Films with (110) faces compared by work function and net spin moment per atom

Here are 7 films with (110) faces with their work function and net spin moment per atom. The values come from r2SCAN+rVV10 calculations run in VASP 6.6.1. The atomic positions and cells were relaxed with PBEsol first, and the calculations here were run on those structures.

| crystal | crystal structure | film | work function (eV) | net moment per atom (μB) |
|---|---|---|---|---|
| FeW3(110) | Fm-3m | 8.7 Å | 4.9 | 0.5 |
| MnNi2Sn(110) | Heusler | 6.3 Å | 4.7 | 1.2 |
| MnNi2Sb(110) | Heusler | 6.3 Å | 4.6 | 1.2 |
| MnFeCoNi(110) | Pmm2 | 4.0 Å | 4.5 | 2.3 |
| MnCo2Sb(110) | Heusler | 6.3 Å | 4.4 | 1.5 |
| FeCoB(110) | Fmmm | 7.1 Å | 4.3 | 1.2 |
| GdC2(110) | I4/mmm | 7.8 Å | 2.6 | 2.4 |

At the top end for work function is FeW3(110) with 4.9 eV. At the bottom is GdC2(110) with 2.6 eV. As a rule, a larger work function goes along with a smaller net spin moment per atom in this table, though it doesn't hold for every pair. A case that breaks the pattern is MnFeCoNi(110). Its work function is larger than that of FeCoB(110) (4.5 eV vs. 4.3 eV), and still its net spin moment per atom is larger, 2.3 μB against 1.2 μB for FeCoB(110).